## Table of work function and surface energy for films with (10-10) faces

For 15 films with (10-10) faces, the table gives the work function and surface energy as we calculate them with PBEsol, using VASP.

| crystal | crystal structure | film | work function (eV) | surface energy (J/m²) |
|---|---|---|---|---|
| Bi2Se(10-10) | P-3m1 | 10.8 Å | 4.219 | 0.409 |
| NiTe2(10-10) | CdI2 type | 6.6 Å | 4.961 | 0.522 |
| CuAu3Sn4(10-10) | P-3m1 | 3.7 Å | 4.407 | 0.643 |
| AuSn(10-10) | NiAs type | 15.0 Å | 4.253 | 0.691 |
| Mg5In(10-10) | P-62m | 9.6 Å | 3.553 | 0.794 |
| MgAl(10-10) | R-3m | 6.1 Å | 3.910 | 0.860 |
| Li6SbAs(10-10) | R-3m | 5.2 Å | 3.613 | 0.920 |
| Al(10-10) | hcp | 7.4 Å | 4.285 | 0.950 |
| LuS(10-10) | NiAs type | 12.5 Å | 3.699 | 1.057 |
| Ni2P(10-10) | P-62m | 5.0 Å | 4.982 | 1.598 |
| WN(10-10) | wurtzite | 7.5 Å | 4.425 | 1.619 |
| VInC2(10-10) | P6_3mc | 11.8 Å | 4.906 | 1.657 |
| ZrTi2(10-10) | P6/mmm | 4.0 Å | 3.639 | 2.211 |
| Ta2V3Si(10-10) | P6_3/mmc | 4.2 Å | 4.440 | 3.212 |
| ZrHfC2(10-10) | R-3m | 5.7 Å | 3.954 | 4.043 |

No clear tendency connects work function and surface energy in the table. With almost equal work function, 4.407 eV for CuAu3Sn4(10-10) and 4.440 eV for Ta2V3Si(10-10), the two crystals still differ clearly in surface energy (0.643 J/m² and 3.212 J/m²).